Summary of calculated elastic constant C44, formation energy and elastic constant C11 in crystals that contain hydrogen

Below are 7 crystals that contain hydrogen with their elastic constant C44, formation energy and elastic constant C11, each calculated with PET-OMAD-S using UPET.

| crystal | structure | C44 (GPa) | formation energy (eV/atom) | C11 (GPa) |
|---|---|---|---|---|
| Ca2AsH | P4/mmm | 22 | -0.931 | 97.5 |
| Cd2AsH | P4/mmm | 22 | 0.170 | 103.1 |
| Sr2HgH6 | I4/mmm | 22 | -0.311 | 74.7 |
| Zr3TiH8 | I4/mmm | 24 | -0.644 | 156.5 |
| SrAlSnH | P3m1 | 32 | -0.482 | 104.8 |
| BaAlGeH | P3m1 | 39 | -0.554 | 114.7 |
| SrAl2H2 | P-3m1 | 40 | -0.326 | 113.2 |

Crystals that contain aluminium, 3 in this table, average 37 GPa in elastic constant C44, while the others average 22 GPa. On the whole, a higher elastic constant C44 goes with a higher elastic constant C11, but not in every case. One exception is SrAl2H2, with an elastic constant C44 of 40 GPa and an elastic constant C11 of 113.2 GPa, compared with Zr3TiH8, with an elastic constant C44 of 24 GPa and an elastic constant C11 of 156.5 GPa. Its elastic constant C44 is higher, but its elastic constant C11 is lower.